Listed below are the degree of spin polarisation near the Fermi level, net spin moment per atom and density of states near the Fermi level of 10 crystals of two elements. All values were calculated with LDA (VWN) using FLEUR. Structures relaxed beforehand with rev-vdW-DF2 were used.

```
crystal            degree of spin polarisation (%)  net moment per atom (μB)  DOS within 0.2 eV of the Fermi level (states/eV per atom)
MnS2 (R-3m)                                    9.6                      0.90                                                       0.54
VTe2 (P6_3/mmc)                               25.8                      0.25                                                       0.62
CrTe2 (P-3m1)                                 53.1                      0.80                                                       0.53
CrS2 (CdI2 type)                              84.2                      0.68                                                       0.74
CoI2 (CdI2 type)                              86.8                      0.33                                                       0.89
FeI2 (CdI2 type)                              97.7                      1.33                                                       1.27
FeCl2 (CdI2 type)                            100.0                      1.33                                                       0.83
FeCl2 (R-3m)                                 100.0                      1.33                                                       0.83
FeBr2 (CdI2 type)                            100.0                      1.33                                                       1.02
FeCl2 (P-3m1)                                100.0                      1.33                                                       0.83
```

A density of states near the Fermi level of 1.27 states/eV per atom is calculated for FeI2, the highest value in the table. The lowest, 0.53 states/eV per atom, belongs to CrTe2. Crystals with a higher density of states near the Fermi level tend to have a higher degree of spin polarisation near the Fermi level as well. FeI2 does not follow this tendency. Compared with FeCl2 (CdI2 type), it has the higher density of states near the Fermi level (1.27 states/eV per atom against 0.83 states/eV per atom), but the lower degree of spin polarisation near the Fermi level (97.7 % against 100.0 %). Despite almost equal values of density of states near the Fermi level, 0.54 states/eV per atom for MnS2 and 0.53 states/eV per atom for CrTe2, the degree of spin polarisation near the Fermi level is 9.6 % for the one and 53.1 % for the other. For the 5 crystals that contain iron, the density of states near the Fermi level averages 0.96 states/eV per atom. The remaining crystals average 0.66 states/eV per atom.